For 12 crystals that contain magnesium, the band gap and density were calculated with PBEsol in Quantum ESPRESSO. The values are collected in the following table.

| crystal | band gap (eV) | density (g/cm³) |
|---|---|---|
| MgZnCd2O4 (Pm) | 0.49 | 5.719 |
| Mg2ZrSnO6 (I4/m) | 2.20 | 4.862 |
| MgSnO2 (P-4m2) | 0.00 | 4.757 |
| BaMgF4 (R-3m) | 5.35 | 4.461 |
| MgCd2S3 (Imm2) | 1.65 | 3.981 |
| Mg2SiGeN4 (Pc) | 3.41 | 3.800 |
| CaMg2SbAs (P3m1) | 0.94 | 3.745 |
| BaMgS2 (P4/mmm) | 0.80 | 3.579 |
| CaMgO2 (P4/mmm) | 3.28 | 3.407 |
| MgCrPCl (Pmm2) | 0.00 | 2.676 |
| Mg4AsCl5 (P-62m) | 2.48 | 2.329 |
| Li4Mg (C2/m) | 0.00 | 0.856 |

- The highest density in the table belongs to MgZnCd2O4 (5.719 g/cm³), the lowest to Li4Mg (0.856 g/cm³).
- The band gap and the density show no clear relation in this table.
- Averaged over the 4 crystals that contain oxygen, the density is 4.686 g/cm³. For the remaining crystals the mean is 3.178 g/cm³.